For 8 crystals of four elements, the mean nearest-neighbour distance and density were calculated with PET-OMat-S, using UPET, and are listed in the table. Mean atomic masses are derived from the formulas and are not outputs of the calculations.

| crystal | structure | mean nearest-neighbour distance (Å) | mean atomic mass (u) | density (g/cm³) |
|---|---|---|---|---|
| Ca6PbBiN2 | Fm-3m | 2.6644 | 68.5 | 4.770 |
| Zn6Te3Se2S | P3m1 | 2.5056 | 80.4 | 5.138 |
| Zn2PbAsP | P4mm | 2.6111 | 88.8 | 6.095 |
| Cd3SnTe2S2 | P4/mmm | 2.8787 | 96.9 | 6.145 |
| Ga2CuAuO4 | P-6m2 | 1.9738 | 58.0 | 8.047 |
| PdPt2Mo3Si3 | P3m1 | 2.4802 | 96.5 | 9.142 |
| Fe2Co3Ni3Pd | P31m | 2.4594 | 63.4 | 9.396 |
| Hf2VRu2N5 | I4/mmm | 2.1002 | 68.0 | 10.716 |

The largest mean nearest-neighbour distance in the table belongs to Cd3SnTe2S2, at 2.8787 Å, and the smallest to Ga2CuAuO4, at 1.9738 Å. On the whole, the mean atomic mass and the mean nearest-neighbour distance rise together: a higher mean atomic mass mostly goes with a larger mean nearest-neighbour distance. The trend does not hold for PdPt2Mo3Si3 and Ca6PbBiN2. Although PdPt2Mo3Si3 has a higher mean atomic mass (96.5 u versus 68.5 u), its mean nearest-neighbour distance is smaller, at 2.4802 Å compared with 2.6644 Å. The crystals Ca6PbBiN2 and Hf2VRu2N5 have nearly the same mean atomic mass (68.5 u and 68.0 u), but clearly different values of the mean nearest-neighbour distance: 2.6644 Å and 2.1002 Å.